This record gives calculated substitution energy and maximum gap near the Fermi level for 7 point defects in crystals that contain silicon. The calculations were run in Quantum ESPRESSO with PBEsol.

```
crystal  crystal structure                                                                defect  substitution energy (eV)  max. gap near the Fermi level (eV)
SiO2                    P1                                            Al-doped, cell of 24 atoms                      2.74                                 5.5
Zn2SiO4              I-42d                                            Sn-doped, cell of 28 atoms                      4.67                                 2.1
SiC5                  P3m1  N-doped, +0.75% biaxial strain in the (0001) plane, cell of 54 atoms                      2.04                                 0.7
SiC                 Cmc2_1    P-doped, +2% biaxial strain in the (11-20) plane, cell of 32 atoms                      2.20                                 1.0
SiSn3S8                  –                                     Sb-doped, sheet, cell of 24 atoms                      0.93                                 0.7
Si2N2O              Cmc2_1                                            Pd-doped, cell of 60 atoms                      9.14                                 3.1
Si5Ge                 P2/m                                            Al-doped, cell of 24 atoms                      0.85                                 0.2
```

A higher substitution energy mostly went together with a larger maximum gap near the Fermi level. Sn-doped Zn2SiO4 and Al-doped SiO2 went against this trend. Sn-doped Zn2SiO4 had the higher substitution energy of the two (4.67 eV against 2.74 eV), yet its maximum gap near the Fermi level was smaller: 2.1 eV against 5.5 eV. The highest substitution energy in the table belonged to Pd-doped Si2N2O, at 9.14 eV, and the lowest to Al-doped Si5Ge, at 0.85 eV. Of the entries, 3 contain oxygen. Their mean substitution energy was 5.52 eV, against 1.51 eV for the others. Defect energies were computed for neutral defects, with atoms exchanged against the pure elements.